Crystals of space group R-3m that contain tellurium: calculated lattice parameter c and minimum direct gap

Below are calculated values of the lattice parameter c and minimum direct gap for 11 crystals of space group R-3m that contain tellurium, obtained with HSE06+D3 in VASP. The column of mean atomic masses is derived from the formulas, not from the calculations.

| crystal | mean atomic mass (u) | c (Å) | minimum direct gap (eV) |
|---|---|---|---|
| Sb2Te3 | 125 | 30.62 | 0.37 |
| Bi2Te2Se | 150 | 30.66 | 0.64 |
| Bi2Te2S | 141 | 30.31 | 0.73 |
| P2Te2Se | 79 | 28.68 | 0.77 |
| As2Te2Se | 97 | 29.22 | 0.86 |
| Sb2TeSe2 | 106 | 29.69 | 0.88 |
| As2Te2S | 87 | 28.90 | 1.06 |
| P2Te2S | 70 | 28.21 | 1.09 |
| GaTe | 99 | 25.66 | 1.25 |
| Sc2Te2S | 75 | 29.54 | 1.62 |
| La2Te2S | 113 | 30.89 | 1.90 |

At one end of the range sits La2Te2S, whose lattice parameter c is 30.89 Å, and at the other end sits GaTe, with 25.66 Å. As a rule, though not in every case, the crystals with a higher mean atomic mass are also those with a larger lattice parameter c. GaTe and Sc2Te2S go against this tendency: with a mean atomic mass of 99 u, GaTe exceeds Sc2Te2S (75 u) in this respect, yet its lattice parameter c, 25.66 Å, is smaller than that of Sc2Te2S, 29.54 Å.